**Maximum gap near the Fermi level and maximum shift of a host atom of point defects in crystals that contain tellurium**

The values of maximum gap near the Fermi level and maximum shift of a host atom shown here for 10 point defects in crystals that contain tellurium were obtained from calculations with r2SCAN+rVV10, run in the unnamed plane-wave code.

```
crystal     crystal structure                                             defect  max. gap near the Fermi level (eV)  max. shift of a host atom (Å)
Pb6Te2Se3S               C2/m                  Pb interstitial, cell of 37 atoms                                0.20                            1.4
GeBi4Te7                P-3m1                  Te interstitial, cell of 37 atoms                                0.62                            1.1
Zn3Te2Se                I-4m2                       Se vacancy, cell of 29 atoms                                1.91                            0.8
MgPbTeSe                  R3m                  Mg interstitial, cell of 29 atoms                                0.64                            0.5
Ge4Sb2Te7                R-3m         Ge vacancy (site 2 of 2), cell of 51 atoms                                0.39                            0.4
GeBi2Te4                  R3m                       Ge vacancy, cell of 27 atoms                                0.45                            0.3
ScGe2SbTe5               P3m1                       Sb vacancy, cell of 35 atoms                                0.64                            0.3
GeSb4Te7                P-3m1  Ge-on-Sb antisite (site 1 of 2), cell of 36 atoms                                0.29                            0.1
WMo3Te6Se2               P3m1  Se-on-Te antisite (site 5 of 6), cell of 36 atoms                                0.42                            0.1
WMoTe2Se2                P3m1  Te-on-Se antisite (site 1 of 4), cell of 48 atoms                                0.35                            0.1
```

In this table, maximum shift of a host atom and maximum gap near the Fermi level show no clear relation to each other.